Table of crystals that contain rubidium with density, mean nearest-neighbour distance and band gap

The table holds 7 crystals that contain rubidium. It lists their density, mean nearest-neighbour distance and band gap. GPAW 26.7.0 was used to compute these with r2SCAN. The mean atomic mass is a property of the formula. The calculations do not produce it.

```
crystal     structure  mean atomic mass (u)  density (g/cm³)  mean nearest-neighbour distance (Å)  band gap (eV)
RbKCd2F6        Fm-3m                    46              4.5                                2.383           3.81
Rb2TeI6         Fm-3m                   118              4.3                                3.218           1.51
RbCdSb         P4/nmm                   107              5.1                                3.216           0.00
RbH         rock salt                    43              2.7                                2.999           3.32
RbKNiF6         F-43m                    33              3.6                                2.037           2.52
RbIn2AgBr8        P-1                    89              4.7                                2.720           1.29
Rb2PdBr6        Fm-3m                    84              4.4                                2.764           0.69
```

Crystals with a larger mean nearest-neighbour distance mostly have a higher mean atomic mass as well. This is a tendency, not a strict rule. An exception: RbH has a mean nearest-neighbour distance of 2.999 Å, above the 2.720 Å of RbIn2AgBr8. Its mean atomic mass, 43 u, is lower than the 89 u of RbIn2AgBr8. Rb2TeI6 has the largest mean nearest-neighbour distance in the table, at 3.218 Å. RbKNiF6 has the smallest, at 2.037 Å.

Not all of these crystals are known to be makeable. Calculations like these cannot decide that. Some exist only on paper.